For 11 crystals of space group P-4m2, the formation energy and band gap were calculated with r2SCAN+D3(BJ). The program used was VASP. The table below shows the results.

```
crystal,formation energy (eV/atom),band gap (eV)
In2SbAs,-0.2651,0.000
Ga2SbAs,-0.2875,0.307
Al2SbAs,-0.3686,1.054
Al3GaSb2P2,-0.3981,1.042
Zn2SeO,-1.1211,1.018
AlInP2,-0.5301,1.888
MgZnCl4,-1.7343,4.835
InBP2,-0.0277,0.428
CdCl2,-1.2761,3.442
Cd2SeO,-0.9051,0.472
MgAu2F12,-1.4295,1.745
```

In general, the formation energy is lower where the band gap is larger, although there are exceptions. Al2SbAs and Cd2SeO do not follow this tendency. Al2SbAs has the larger band gap (1.054 eV against 0.472 eV), but its formation energy is higher (−0.3686 eV/atom against −0.9051 eV/atom). Likewise, AlInP2 does not follow the tendency when set against Zn2SeO. With 1.888 eV, AlInP2 has the larger band gap, while Zn2SeO has 1.018 eV. The formation energy of AlInP2, however, is higher: −0.5301 eV/atom, where Zn2SeO has −1.1211 eV/atom. The largest band gap in the table belongs to MgZnCl4 (4.835 eV), and the smallest to In2SbAs (0.000 eV). Consider the series Al2SbAs 1.054 eV, Ga2SbAs 0.307 eV, In2SbAs 0.000 eV. One element is replaced by the next one down the same group, and each time the band gap decreases.